The table below lists the mean nearest-neighbour distance and product of resistivity and mean free path of 9 crystals of two elements. All values were calculated with PBEsol in VASP 6.6.1.

| crystal | structure | mean nearest-neighbour distance (Å) | resistivity × mean free path (×10⁻¹⁶ Ω m²) |
|---|---|---|---|
| CoAs | NiAs type | 2.3756 | 8.16 |
| La4O | Pm-3m | 2.7615 | 10.33 |
| Ti3In | Imm2 | 2.8903 | 29.16 |
| TaW2 | I4/mmm | 2.7445 | 9.59 |
| LiPd3 | Cu3Au type | 2.6965 | 7.37 |
| TiW4 | Fmmm | 2.7235 | 8.16 |
| V3Cr | Fm-3m | 2.5258 | 3.99 |
| HfZn3 | Fm-3m | 2.7173 | 17.66 |
| CaLi | CsCl type | 3.4110 | 11.09 |

The largest mean nearest-neighbour distance in the table belongs to CaLi (3.4110 Å). The smallest mean nearest-neighbour distance belongs to CoAs (2.3756 Å). Broadly, the product of resistivity and mean free path follows the mean nearest-neighbour distance: a larger mean nearest-neighbour distance mostly goes with a larger product of resistivity and mean free path.

One exception is La4O. Its mean nearest-neighbour distance is larger than that of HfZn3 (2.7615 Å against 2.7173 Å), yet its product of resistivity and mean free path is smaller (10.33 ×10⁻¹⁶ Ω m² against 17.66 ×10⁻¹⁶ Ω m²). A similar mean nearest-neighbour distance does not guarantee a similar product of resistivity and mean free path. For LiPd3 and HfZn3 the mean nearest-neighbour distance is 2.6965 Å and 2.7173 Å, while the product of resistivity and mean free path is 7.37 ×10⁻¹⁶ Ω m² and 17.66 ×10⁻¹⁶ Ω m².